Crystals of space group P-1 that contain oxygen, with calculated maximum atomic spin moment and volume per atom

The table below lists maximum atomic spin moment and volume per atom for 13 crystals of space group P-1 that contain oxygen, calculated with PBE+U in VASP 6.6.1.

\begin{tabular}{lrr}
\hline
crystal & max. spin moment of an atom (μB) & volume per atom (Å³) \\
\hline
GdMoBrO4 & 6.8 & 18.90 \\
Ca2ZrVO6 & 1.0 & 12.30 \\
VZn2BiO6 & 0.0 & 13.66 \\
V4Mn2Fe3O18 & 4.3 & 11.72 \\
Ba3V2P4O18 & 0.0 & 14.73 \\
CsMnMo2O8 & 3.8 & 20.12 \\
Sr2CrTeO6 & 3.6 & 13.36 \\
KCoP2O7 & 3.1 & 13.42 \\
VAg2AsO6 & 0.0 & 14.05 \\
ScNi6O8 & 1.7 & 13.41 \\
La5CoOs3O16 & 2.7 & 13.10 \\
Li6NiB4O10 & 1.8 & 9.53 \\
BaAl2Ni2O7 & 2.1 & 14.64 \\
\hline
\end{tabular}

The largest volume per atom in the table is that of CsMnMo2O8, at 20.12 Å³, and the smallest is that of Li6NiB4O10, at 9.53 Å³. The maximum atomic spin moment does not follow the volume per atom in any evident way here.